**Crystals of space group P3m1: densities of states near the Fermi level**

This table covers 9 crystals of space group P3m1. Its columns give the densities of states near the Fermi level, computed with LDA using SIESTA. The atoms were not relaxed in these runs. That step had been done before, with PBEsol. The mean atomic mass is not a calculated result. It follows directly from the formula.

```
crystal    mean atomic mass (u)  DOS within 0.2 eV of the Fermi level (states/eV per atom)
TaMo3CN3                  65.35                                                       0.58
NiPtRu2                  113.98                                                       1.27
ZrTaNb2N4                 64.25                                                       0.20
HfTaNb2N4                 75.16                                                       0.18
TaW3CN3                   98.31                                                       0.72
TiTaNb2N4                 58.83                                                       0.26
In2NiAgPd                100.52                                                       0.52
GaB2AsN2                  32.38                                                       0.03
K2Sn2TeC                  75.87                                                       0.75
```

- In the table, NiPtRu2 has the highest density of states near the Fermi level. That value is 1.27 states/eV per atom. At the other end sits GaB2AsN2, with 0.03 states/eV per atom.
- Put the density of states near the Fermi level next to the mean atomic mass. Where the density of states near the Fermi level is higher, the mean atomic mass is mostly higher as well.
- Not every pair follows this. For TiTaNb2N4, the density of states near the Fermi level is 0.26 states/eV per atom, above the 0.18 states/eV per atom of HfTaNb2N4. But the mean atomic mass of TiTaNb2N4 is 58.83 u, which is lower than the 75.16 u of HfTaNb2N4.
- The same thing happens with K2Sn2TeC and In2NiAgPd. K2Sn2TeC has a density of states near the Fermi level of 0.75 states/eV per atom, and In2NiAgPd has 0.52 states/eV per atom. That gives K2Sn2TeC the higher density of states near the Fermi level. But in mean atomic mass it is 75.87 u against 100.52 u, so K2Sn2TeC's mean atomic mass is lower.
- In the series TiTaNb2N4 0.26 states/eV per atom, ZrTaNb2N4 0.20 states/eV per atom, HfTaNb2N4 0.18 states/eV per atom, one element is swapped for the next one down its group. Each swap lowers the density of states near the Fermi level.

Calculations like these do not tell us whether all of these crystals can be made. Some of them exist only on paper.